Maximum atomic spin moments in a set of crystals of space group Cmcm

Here we have calculated the maximum atomic spin moments for 10 crystals of space group Cmcm, using PBE as the method and VASP 6.6.1 as the program, and collected the results in a table. It is important to know that the atomic positions and cell shapes came from an earlier relaxation with PBEsol. The mean atomic mass is listed only for comparison, since it can be found from the formula without any calculation.

<table>
<tr><th>crystal</th><th>mean atomic mass (u)</th><th>max. spin moment of an atom (μB)</th></tr>
<tr><td>ZrCoH3</td><td>31</td><td>0.52</td></tr>
<tr><td>FeNiSi</td><td>48</td><td>1.64</td></tr>
<tr><td>ScCrGe2</td><td>61</td><td>1.74</td></tr>
<tr><td>LaMnSi2</td><td>63</td><td>1.87</td></tr>
<tr><td>LuCrGe2</td><td>93</td><td>1.89</td></tr>
<tr><td>VSe</td><td>65</td><td>2.12</td></tr>
<tr><td>YCrGe2</td><td>72</td><td>2.61</td></tr>
<tr><td>AlFeCo2</td><td>50</td><td>2.74</td></tr>
<tr><td>LaCrGe2</td><td>84</td><td>3.07</td></tr>
<tr><td>TiFeO3</td><td>30</td><td>3.61</td></tr>
</table>

Sorting the table by maximum atomic spin moment leaves the values of mean atomic mass in no recognisable order, so the two appear unrelated in this set.